Computed outward shift of the neighbours and density of states near the Fermi level in carbon vacancies

Shown below are 13 carbon vacancies with their outward shift of the neighbours and density of states near the Fermi level. All values were calculated with PBE using GPAW 26.7.0.

<table>
<tr><th>crystal</th><th>crystal structure</th><th>defect</th><th>mean outward shift of neighbours (Å)</th><th>DOS within 0.4 eV of the Fermi level (states/eV per atom)</th></tr>
<tr><td>Si4GeSn2C5</td><td>P3m1</td><td>C vacancy (site 2 of 5), cell of 35 atoms</td><td>-0.219</td><td>0.2</td></tr>
<tr><td>Ga4C</td><td>R-3m</td><td>C vacancy (2-fold site), cell of 29 atoms</td><td>0.911</td><td>0.3</td></tr>
<tr><td>Si6SnC</td><td>R3m</td><td>C vacancy, cell of 31 atoms</td><td>0.429</td><td>0.2</td></tr>
<tr><td>Si2Ge3C3</td><td>P3m1</td><td>C vacancy (site 1 of 3), cell of 31 atoms</td><td>0.168</td><td>0.2</td></tr>
<tr><td>Si3Ge3C2</td><td>P3m1</td><td>C vacancy (next to 3 Ge and 1 Si), cell of 31 atoms</td><td>-0.176</td><td>0.2</td></tr>
<tr><td>VWSi2C4</td><td>P3m1</td><td>C vacancy (next to 3 Si and 1 V), cell of 31 atoms</td><td>-0.112</td><td>0.5</td></tr>
<tr><td>Ta2VC3</td><td>P-3m1</td><td>C vacancy (next to 3 Ta and 3 V), cell of 23 atoms</td><td>0.070</td><td>0.4</td></tr>
<tr><td>TaC</td><td>zinc blende</td><td>C vacancy, cell of 31 atoms</td><td>-0.081</td><td>0.5</td></tr>
<tr><td>TaSiC2</td><td>P3m1</td><td>C vacancy (site 6 of 6), cell of 35 atoms</td><td>0.018</td><td>0.3</td></tr>
<tr><td>Si7C</td><td>P-43m</td><td>C vacancy, cell of 31 atoms</td><td>0.069</td><td>0.3</td></tr>
<tr><td>Ge3C</td><td>P3m1</td><td>C vacancy, cell of 35 atoms</td><td>-0.244</td><td>0.2</td></tr>
<tr><td>Ge4SnC</td><td>P3m1</td><td>C vacancy, cell of 23 atoms</td><td>-1.185</td><td>0.3</td></tr>
<tr><td>Si2GeC</td><td>P-4m2</td><td>C vacancy, cell of 31 atoms</td><td>-0.172</td><td>0.3</td></tr>
</table>

In this table, the density of states near the Fermi level and the outward shift of the neighbours show no clear relation to each other. Of the crystals in the table, the C vacancy in Ga4C has the largest outward shift of the neighbours at 0.911 Å, and the C vacancy in Ge4SnC has the smallest, at -1.185 Å.